### Calculated surface energy and mean nearest-neighbour distance for films with (010) faces

Listed here are 10 films with (010) faces, each with its surface energy and mean nearest-neighbour distance as calculated in MACE at the MACE-MPA-0 level.

| crystal | crystal structure | film | surface energy (J/m²) | mean nearest-neighbour distance (Å) |
|---|---|---|---|---|
| NbVO5(010) | Cm | 5.6 Å | 0.4 | 1.760 |
| FeNiB2(010) | Amm2 | 5.8 Å | 2.6 | 1.924 |
| ZrGeO4(010) | Cmmm | 13.4 Å | 0.9 | 1.948 |
| Ca2CuO3(010) | Immm | 5.7 Å | 1.1 | 2.074 |
| TiNiS2(010) | Imm2 | 11.2 Å | 0.6 | 2.279 |
| AlNi2As(010) | Pmc2_1 | 11.4 Å | 0.9 | 2.358 |
| IrTe2(010) | C2/m | 6.0 Å | 0.8 | 2.563 |
| Al2GaSb3(010) | Imm2 | 13.1 Å | 0.5 | 2.666 |
| TiNbMo2(010) | Imm2 | 8.8 Å | 2.4 | 2.683 |
| Ba2Sn(010) | Pnma | 11.4 Å | 0.4 | 3.484 |

The mean nearest-neighbour distance ranges from 1.760 Å for NbVO5(010) up to 3.484 Å for Ba2Sn(010). Knowing the mean nearest-neighbour distance of a crystal here does not tell you much about its surface energy, since the two are not related in any obvious way. FeNiB2(010) and ZrGeO4(010) match closely in mean nearest-neighbour distance (1.924 Å versus 1.948 Å) but are well apart in surface energy, where FeNiB2(010) has 2.6 J/m² and ZrGeO4(010) has 0.9 J/m².